This table collects the maximum shift of a host atom, defect formation energy and density of states near the Fermi level of 6 oxygen vacancies in crystals that contain oxygen. The values come from PBEsol calculations carried out in VASP.

| crystal | crystal structure | defect | max. shift of a host atom (Å) | defect formation energy (eV) | DOS within 0.4 eV of the Fermi level (states/eV per atom) |
|---|---|---|---|---|---|
| CsW3O9 | P6/mmm | O vacancy (4-fold site), cell of 25 atoms | 0.82 | 5.29 | 0.17 |
| KBa2Nb3O9 | P-3m1 | O vacancy (site 1 of 2), cell of 29 atoms | 0.08 | 6.56 | 0.31 |
| PtMoO4 | Cmmm | O vacancy (next to 1 Mo and 2 Pt), cell of 23 atoms | 0.18 | 2.26 | 0.32 |
| IrWO4 | Cmmm | O vacancy (next to 2 Ir and 1 W), cell of 23 atoms | 0.59 | 4.00 | 0.35 |
| Hf2NbVO8 | Cmm2 | O vacancy (site 4 of 4), cell of 23 atoms | 0.22 | 5.94 | 0.36 |
| CoPtO2 | R-3m | O vacancy, cell of 27 atoms | 0.16 | 3.42 | 0.36 |

No clear relation between maximum shift of a host atom and density of states near the Fermi level is apparent in this table. At the two ends of the range in maximum shift of a host atom stand the O vacancy in CsW3O9, with 0.82 Å, and the O vacancy in KBa2Nb3O9, with 0.08 Å. The defects are neutral. Their energies refer to atoms exchanged with the pure elements.